Calculations with SevenNet-l3i5 in SevenNet 0.13.0 gave the formation energy and volume per atom for 11 crystals that contain zinc, which are tabulated below.

| crystal | structure | formation energy (eV/atom) | volume per atom (Å³) |
|---|---|---|---|
| ZnCuO2 | R-3m | -0.79 | 9.9 |
| MgZnCdO3 | Cmc2_1 | -1.68 | 13.7 |
| Zn5Sn2SeS6 | R3m | -0.61 | 23.6 |
| ZnBeO2 | I-42d | -2.07 | 9.3 |
| Zn2Co2Ru2SiGe | P-4m2 | -0.22 | 12.6 |
| ZnHgO2 | I4_1/amd | -0.67 | 12.7 |
| ZnSnN2 | Ima2 | 0.35 | 17.4 |
| MgZnF4 | P-42_1m | -2.96 | 11.8 |
| MgZn2O3 | Cm | -1.83 | 12.3 |
| Zn2SnO4 | Pbam | -1.49 | 12.1 |
| ScVZn2 | P4/mmm | -0.17 | 16.1 |

Among these crystals, the formation energy was highest for ZnSnN2, with 0.35 eV/atom, and lowest for MgZnF4, with -2.96 eV/atom. A larger volume per atom was, as a rule, accompanied by a higher formation energy.

One deviation concerned MgZn2O3 and ZnCuO2. Although MgZn2O3 had the larger volume per atom, with 12.3 Å³ against 9.9 Å³, its formation energy (-1.83 eV/atom) was lower than that of ZnCuO2 (-0.79 eV/atom). Averaged over the 3 crystals that contain magnesium, the formation energy was -2.16 eV/atom. The remaining crystals averaged -0.71 eV/atom.